Table of density, minimum optical phonon frequency, elastic constant C13 and bulk modulus for crystals that contain magnesium

The following data cover 12 crystals that contain magnesium. For each, the table gives the density, minimum optical phonon frequency, elastic constant C13 and bulk modulus, calculated with MACE-MPA-0 in MACE.

| crystal | structure | density (g/cm³) | min. optical phonon at Γ (cm⁻¹) | C13 (GPa) | bulk modulus (GPa) |
|---|---|---|---|---|---|
| MgSiAs2 | R-3m | 4.5 | 121.22 | 47.6 | 73.87 |
| MgSnN2 | R3m | 4.9 | 119.66 | 70.2 | 129.02 |
| MgTi2Ga | I-4m2 | 4.5 | 97.07 | 60.3 | 94.02 |
| MgAu2 | I4/mmm | 12.7 | 76.42 | 87.8 | 94.08 |
| MgTiNi2Bi2 | R3m | 8.6 | 65.39 | 50.9 | 76.49 |
| MgBe4Au3 | R3 | 10.3 | 64.04 | 101.6 | 130.16 |
| MgSiAs2 | P3m1 | 3.3 | 63.38 | 30.7 | 44.25 |
| MgBe3Te2S2 | R3m | 3.6 | 53.72 | 31.9 | 58.10 |
| MgMnSe2 | R3m | 3.7 | 46.92 | 31.2 | 45.06 |
| MgZnGe2Sb4 | I-4 | 4.9 | 36.03 | 39.6 | 44.47 |
| MgCd2CuO4 | P3m1 | 5.4 | 34.94 | 70.4 | 93.97 |
| SrMgS2 | P4/mmm | 3.1 | -137.64 | 28.8 | 56.29 |

The elastic constant C13 and the density tend to go together here. Where the elastic constant C13 is higher, the density is mostly higher as well. Compare MgSnN2 with MgTiNi2Bi2: the elastic constant C13 of MgSnN2 is higher (70.2 GPa against 50.9 GPa), while its density is lower (4.9 g/cm³ against 8.6 g/cm³). This runs against the tendency.

The frequencies in this table follow the common convention that imaginary values are printed with a minus sign. Whenever one appears, the structure it belongs to is not stable in this form.